# Crystals that contain iron, computed formation energy and net spin moment per atom

For 8 crystals that contain iron, the formation energy and net spin moment per atom were calculated with PBEsol using GPAW. The results are collected in the following table. The column for mean atomic mass requires no calculation of the kind described above. It is determined by the formula.

```
crystal             formation energy (eV/atom)  net moment per atom (μB)  mean atomic mass (u)
FeCo3 (Fm-3m)                           0.0583                       1.9                    58
MnFeNi6 (Pmm2)                         −0.0498                       1.1                    58
MnFeNi9Pt (Amm2)                       −0.0593                       1.0                    70
FeCoPt (Imm2)                          −0.0631                       1.6                   103
Fe3Co2Ni7 (P-4m2)                      −0.0695                       1.3                    58
FeIr2MoB2 (Pmn2_1)                     −0.2177                       0.3                    93
AlFe2W (Heusler)                       −0.2345                       0.2                    81
Fe3CoB4 (Pc)                           −0.4163                       0.5                    34
```

There is a general tendency for the net spin moment per atom to be larger in crystals whose formation energy is higher. Comparing MnFeNi6 with FeCoPt gives a counterexample. The formation energy is higher for MnFeNi6 (−0.0498 eV/atom against −0.0631 eV/atom), while the net spin moment per atom is smaller (1.1 μB against 1.6 μB). Taking the 4 crystals that contain cobalt as a group gives a mean net spin moment per atom of 1.3 μB, compared with 0.7 μB for the rest of the table. Of the crystals in the table, FeCo3 has the largest net spin moment per atom (1.9 μB) and AlFe2W the smallest (0.2 μB).